**Computed maximum atomic spin moments for a set of crystals that contain gallium**

Calculated values (WC, SIESTA) of the maximum atomic spin moments are tabulated for 8 crystals that contain gallium. The crystal structures had been relaxed beforehand with PBEsol. Values of mean atomic mass follow directly from the chemical formula.

| crystal | mean atomic mass (u) | max. spin moment of an atom (μB) |
|---|---|---|
| GaNi3 (Cu3Au type) | 61.5 | 0.225 |
| V3Ga (Pm-3n) | 55.6 | 0.292 |
| Mn3Ga (Pm-3n) | 58.6 | 0.383 |
| Ga2CuO4 (spinel) | 38.1 | 0.602 |
| Mn3Ga (P6_3/mmc) | 58.6 | 1.085 |
| MnGa4 (Im-3m) | 66.8 | 1.090 |
| GaCo3 (P6_3/mmc) | 61.6 | 1.314 |
| GaFe2O4 (Imma) | 35.1 | 3.632 |

Maximum atomic spin moment: maximum for GaFe2O4 (3.632 μB), minimum for GaNi3 (0.225 μB). No tendency linking the mean atomic mass to the maximum atomic spin moment can be made out from these values.